### Crystals of three elements: density, volume per atom and band gap

I calculated the density, volume per atom and band gap of 11 crystals of three elements with revPBE, using Quantum ESPRESSO, and put the results in the table below. The mean atomic mass isn't a calculated result. It follows directly from the formula. revPBE usually gives smaller band gaps than experiment. With revPBE, volumes are usually a bit larger than measured and densities correspondingly a bit lower.

```json
[
  {"crystal": "LiInS2", "structure": "I-42d", "density (g/cm³)": 3.22, "mean atomic mass (u)": 46.47, "volume per atom (Å³)": 24.0, "band gap (eV)": 2.20},
  {"crystal": "ScGaO3", "structure": "R3c", "density (g/cm³)": 4.85, "mean atomic mass (u)": 32.54, "volume per atom (Å³)": 11.1, "band gap (eV)": 3.61},
  {"crystal": "SrTiO3", "structure": "cubic perovskite", "density (g/cm³)": 4.90, "mean atomic mass (u)": 36.70, "volume per atom (Å³)": 12.4, "band gap (eV)": 1.83},
  {"crystal": "NbSiC", "structure": "P4/nmm", "density (g/cm³)": 6.07, "mean atomic mass (u)": 44.33, "volume per atom (Å³)": 12.1, "band gap (eV)": 0.00},
  {"crystal": "LaAlO3", "structure": "R-3c", "density (g/cm³)": 6.25, "mean atomic mass (u)": 42.78, "volume per atom (Å³)": 11.4, "band gap (eV)": 4.13},
  {"crystal": "FePb2H6", "structure": "Fm-3m", "density (g/cm³)": 7.56, "mean atomic mass (u)": 52.92, "volume per atom (Å³)": 11.6, "band gap (eV)": 0.80},
  {"crystal": "PbZrO3", "structure": "cubic perovskite", "density (g/cm³)": 7.73, "mean atomic mass (u)": 69.28, "volume per atom (Å³)": 14.9, "band gap (eV)": 2.37},
  {"crystal": "WSiC2", "structure": "P-4m2", "density (g/cm³)": 8.16, "mean atomic mass (u)": 58.99, "volume per atom (Å³)": 12.0, "band gap (eV)": 0.00},
  {"crystal": "NdRh3C", "structure": "Pm-3m", "density (g/cm³)": 10.10, "mean atomic mass (u)": 93.00, "volume per atom (Å³)": 15.3, "band gap (eV)": 0.00},
  {"crystal": "HfPdSn", "structure": "half-Heusler", "density (g/cm³)": 10.20, "mean atomic mass (u)": 134.54, "volume per atom (Å³)": 21.9, "band gap (eV)": 0.36},
  {"crystal": "CoRu2Mo", "structure": "P-6m2", "density (g/cm³)": 10.71, "mean atomic mass (u)": 89.26, "volume per atom (Å³)": 13.8, "band gap (eV)": 0.00}
]
```

Crystals with a higher mean atomic mass mostly have a higher density as well, though not in every case. It doesn't hold for every pair. For LiInS2 I get a mean atomic mass of 46.47 u and a density of 3.22 g/cm³, for SrTiO3 a mean atomic mass of 36.70 u and a density of 4.90 g/cm³, so LiInS2 has the higher mean atomic mass but its density is lower. Although its atoms are heavier, LiInS2 is the less dense of the two because they take up more room: 24.0 Å³ per atom against 12.4 Å³ for SrTiO3. The density ranges from 3.22 g/cm³ for LiInS2 up to 10.71 g/cm³ for CoRu2Mo.